We start from a table of 10 crystals that contain indium. For each one it gives the density and volume per atom, as calculated with PBEsol in VASP 6.6.1.

```
crystal   structure  density (g/cm³)  volume per atom (Å³)
K4InP2         R-3m              2.2                 36.37
In2SbAs          P1              5.6                 31.45
InP3           R-3m              4.4                 19.60
In3Cu    Cu3Au type              7.9                 21.51
InTe      rock salt              6.9                 29.23
InSe           P2/m              6.2                 25.78
AlIn3N4          Cm              6.3                 14.10
Sc2In      P6_3/mmc              5.1                 22.35
InAg      CsCl type              9.2                 20.01
NaInH4        F-43m              4.0                  9.73
```

Comparing the density and the volume per atom column, we find no clear trend between them. Density is the mean atomic mass divided by the volume per atom. With the mass in u and the volume in Å³, multiplying by 1.6605 gives the density in g/cm³. With densities of 6.2 g/cm³ and 6.3 g/cm³, InSe and AlIn3N4 are close in density, but their volumes per atom (25.78 Å³ and 14.10 Å³) are not.